Volume per atom and density of crystals that contain magnesium

For 6 crystals that contain magnesium, the table gives volume per atom and density. The values come from PBE calculations that I run in the unnamed plane-wave code. I include the mean atomic mass for comparison, but it comes straight from the formula, not from the calculations.

```
crystal             mean atomic mass (u)  volume per atom (Å³)  density (g/cm³)
Mg8O7 (P1)                            20                  10.4            3.256
MgSi2N2 (P6/mmm)                      22                  12.6            2.864
MgSi2N2 (P-3m1)                       22                  13.9            2.584
Mg2C (I4/mmm)                         20                  18.3            1.831
Mg3Cl (Cu3Au type)                    27                  25.3            1.777
CsMg3 (Cu3Au type)                    51                  38.2            2.235
```

As a rule, though not a strict one, a crystal with a higher density has a smaller volume per atom. Compare CsMg3 with Mg2C. The density is 2.235 g/cm³ for CsMg3 and 1.831 g/cm³ for Mg2C. The volume per atom is 38.2 Å³ and 18.3 Å³. So CsMg3 has the higher density and yet the larger volume per atom. Density is mean atomic mass over volume per atom, so CsMg3 ends up denser than Mg2C despite its larger volume per atom. Its atoms average 51 u, against 20 u for Mg2C.